### Table of lattice parameters b for crystals of space group Fmm2

The following table gives the lattice parameters b for 6 crystals of space group Fmm2. The values are results of HSE06 calculations run in VASP. The mean atomic mass in the table is not a calculated result but follows directly from the chemical formula.

```
crystal        mean atomic mass (u)  b (Å)
GaAgHg2Se2S2                 100.10   8.46
Na2HgSnTe2S2                  85.58   8.98
Cu2HgSnSe2S2                  83.56   8.14
Ga6Cu2As3PTe4                 81.97   8.19
Ga6Cu2AsP3Te4                 76.48   8.10
Na4PC4N3                      17.75  11.18
```

Of all crystals listed, Na4PC4N3 shows the largest lattice parameter b (11.18 Å). At the other end of the range stands Ga6Cu2AsP3Te4, with 8.10 Å. Within this set, the mean atomic mass shows no evident dependence on the lattice parameter b. The 3 crystals that contain copper have a mean lattice parameter b of 8.14 Å, compared with 9.54 Å for the remaining ones.